## Table of minimum direct gap, mean nearest-neighbour distance, electron affinity and ionisation energy: films that contain arsenic

This table holds the minimum direct gap, mean nearest-neighbour distance, electron affinity and ionisation energy of 13 films that contain arsenic. All values were computed in VASP at the PBEsol level.

| crystal | crystal structure | film | minimum direct gap (eV) | mean nearest-neighbour distance (Å) | electron affinity (eV) | ionisation energy (eV) |
|---|---|---|---|---|---|---|
| Cd2As2O7(110) | C2/m | 16.4 Å | 2.1 | 1.8023 | 5.42 | 7.26 |
| AlGa3AsP3(11-20) | R3m | 5.8 Å | 0.4 | 2.3513 | 5.09 | 5.38 |
| Al2GaIn2As5(11-20) | R3m | 8.3 Å | 1.3 | 2.4929 | 4.09 | 5.12 |
| Al2In3Sb4As(11-20) | R3m | 8.9 Å | 1.1 | 2.6690 | 4.03 | 4.80 |
| Ga4InSbAs4(11-20) | R3m | 8.3 Å | 1.0 | 2.4783 | 4.01 | 4.84 |
| Al2AsP(11-20) | P3m1 | 7.9 Å | 1.7 | 2.3587 | 4.00 | 5.70 |
| Cd2AsI(11-20) | R3m | 9.0 Å | 1.2 | 2.6340 | 4.00 | 5.19 |
| AlIn2As3(100) | Imm2 | 8.4 Å | 1.1 | 2.5097 | 3.98 | 5.09 |
| In5Sb3As2(11-20) | R3m | 9.0 Å | 0.8 | 2.7188 | 3.95 | 4.70 |
| Ga2AsP(11-20) | P3m1 | 3.9 Å | 1.8 | 2.3152 | 3.84 | 5.66 |
| GaAlAs2(100) | Pmn2_1 | 4.0 Å | 1.7 | 2.3963 | 3.78 | 5.45 |
| Al5As4P(100) | I-4m2 | 4.0 Å | 2.0 | 2.3716 | 3.77 | 5.65 |
| In2SbAs(11-20) | R3m | 4.5 Å | 1.5 | 2.6469 | 3.71 | 4.96 |

Of the crystals in the table, In5Sb3As2(11-20) has the largest mean nearest-neighbour distance, 2.7188 Å, and Cd2As2O7(110) the smallest, 1.8023 Å. The mean nearest-neighbour distance and the ionisation energy tend to run against each other. A larger mean nearest-neighbour distance usually comes with a lower ionisation energy. Compare Cd2AsI(11-20) and Ga4InSbAs4(11-20): the mean nearest-neighbour distance is 2.6340 Å for Cd2AsI(11-20) and 2.4783 Å for Ga4InSbAs4(11-20), while the ionisation energy is 5.19 eV and 4.84 eV. So here the larger mean nearest-neighbour distance goes with the higher ionisation energy.